Calculated formation energy and band gap of crystals of space group R3m that contain oxygen

Listed below are 9 crystals of space group R3m that contain oxygen with their formation energy and band gap. All values were computed with PBE+D3(BJ) using GPAW 26.7.0.

| crystal | formation energy (eV/atom) | band gap (eV) |
|---|---|---|
| Bi2TeSeO | -0.495 | 0.72 |
| WO2 | -1.913 | 1.06 |
| Sc2TeSeO | -2.007 | 0.00 |
| TaVMo2O11 | -2.162 | 1.30 |
| TaVWMoO11 | -2.195 | 1.32 |
| LaAlO3 | -2.399 | 1.36 |
| Ta2WMoO11 | -2.401 | 2.71 |
| CeZrS2O2 | -2.540 | 1.07 |
| YAlO3 | -2.690 | 2.02 |

The largest band gap in the table belongs to Ta2WMoO11 (2.71 eV), the smallest to Sc2TeSeO (0.00 eV). A higher formation energy generally goes with a smaller band gap. TaVWMoO11 and CeZrS2O2 depart from this. TaVWMoO11 has the higher formation energy (-2.195 eV/atom against -2.540 eV/atom), yet its band gap is larger (1.32 eV against 1.07 eV). LaAlO3 and Ta2WMoO11 are close in formation energy, at -2.399 eV/atom and -2.401 eV/atom, yet well apart in band gap, at 1.36 eV and 2.71 eV. The 3 crystals that contain tantalum have a mean band gap of 1.78 eV, against 1.04 eV for the others.